Calculated density and volume per atom for a set of crystals of the Cu3Au type

The following table summarizes calculated density and volume per atom for 17 crystals of the Cu3Au type. The calculations employed PBE as implemented in VASP 6.6.1. Values of the mean atomic mass follow from the formula of each crystal and are not calculation results.

```
crystal  density (g/cm³)  volume per atom (Å³)  mean atomic mass (u)
Cs3C                2.94                 57.94                   103
K3Br                1.57                 52.05                    49
Ba3Ta               6.10                 40.34                   148
Ca3Co               2.67                 27.85                    45
CsGe3               5.28                 27.56                    88
Sb3Se               7.18                 25.69                   111
LaHf3              11.25                 24.89                   169
Hf3Pd              13.20                 20.19                   160
BSe3                5.57                 18.47                    62
YRe3               15.48                 17.37                   162
RuAs3               7.97                 16.98                    81
TlRe3              19.20                 16.50                   191
Pd3Cl               8.94                 16.47                    89
W3Ge               16.44                 15.76                   156
Ti3C                5.07                 12.75                    39
AlH3                2.09                  5.96                     8
BeH3                1.18                  4.24                     3
```

The volume per atom ranges from 4.24 Å³ for BeH3 to 57.94 Å³ for Cs3C. Within this table, no clear relation between the volume per atom and the mean atomic mass is apparent.